**Table of minimum optical phonon frequency, density and mean nearest-neighbour distance for crystals that contain copper**

We calculated the minimum optical phonon frequency, density and mean nearest-neighbour distance of 16 crystals that contain copper. The method was PET-OMat-S+D3(BJ), and the program was UPET. The results are in the table. Unlike the other columns, the mean atomic mass was not computed. It was derived from the formula.

```
crystal	mean atomic mass (u)	min. optical phonon at Γ (cm⁻¹)	density (g/cm³)	mean nearest-neighbour distance (Å)
KCuH3 (I4/mcm)	21.1	106.9	3.171	1.8237
K3Cr2CuO8 (P-3m1)	29.5	64.6	3.346	1.9207
Al5CuS8 (F-43m)	32.5	122.1	3.120	2.2900
GaCuO2 (R-3m)	41.3	124.0	6.177	1.8937
CuCl2 (C2/m)	44.8	82.8	3.541	2.2821
RbTiCuN2 (P-4m2)	45.0	67.4	4.561	2.1943
CuAsCl4 (C2/m)	46.7	-107.8	3.436	2.4843
InCuO2 (R-3m)	52.6	124.2	6.279	1.9244
CdCu4HgSi2Se8 (Pm)	78.4	24.0	5.877	2.3689
InCuSe2 (I-42d)	84.1	48.3	5.737	2.4602
CdCu2SnSe4 (I-42m)	84.3	37.4	5.768	2.4582
Cu2SiPbSe4 (I-4)	84.8	22.6	5.820	2.4208
ScCuTe2 (P3m1)	90.9	70.0	6.025	2.6238
CuBiSeO (P4/nmm)	91.9	57.3	9.011	2.4119
GaCuI4 (C2/m)	106.8	34.1	5.920	2.7464
Cu2HgGeTe4 (I-42m)	113.8	28.5	6.700	2.5966
```

A higher mean atomic mass generally went with a higher density. This was a tendency, not a strict rule. The tendency failed for InCuSe2 and GaCuO2. InCuSe2 had a higher mean atomic mass (84.1 u against 41.3 u). But its density of 5.737 g/cm³ was lower than the 6.177 g/cm³ of GaCuO2.

InCuSe2 was less dense than GaCuO2. This held even though its atoms were heavier. They occupied more space: 24.335 Å³ per atom compared with 11.107 Å³. With density equal to mean atomic mass over volume per atom, that was enough. Among the crystals that contain selenium, 5 in all, the density averaged 6.443 g/cm³. The remaining crystals averaged 4.752 g/cm³.

We read the negative entries in the table as imaginary frequencies. Where they appeared, the structure was not stable in this form.